The volume per atom, elastic constant C11 and elastic constant C13 shown for the following 6 crystals of space group P-4m2 were obtained by calculation, with PET-OMat-S as the method and UPET as the code.

| crystal | volume per atom (Å³) | C11 (GPa) | C13 (GPa) |
|---|---|---|---|
| KCrCuN2 | 15.433 | 124.6 | 24.5 |
| RbInCuN2 | 20.273 | 44.8 | 26.0 |
| Co2PCl | 14.745 | 97.5 | 56.6 |
| ZrHf2WO8 | 11.079 | 382.4 | 60.3 |
| Sc2Cu3Ru3C2 | 13.088 | 318.2 | 114.7 |
| NiPd2PtSi2 | 14.963 | 227.7 | 144.2 |

On the whole, the volume per atom and the elastic constant C11 move in opposite directions: a larger volume per atom mostly goes with a lower elastic constant C11. For KCrCuN2 and Co2PCl, the relation is reversed. The volume per atom of KCrCuN2 is larger (15.433 Å³ against 14.745 Å³), but its elastic constant C11 is higher (124.6 GPa against 97.5 GPa).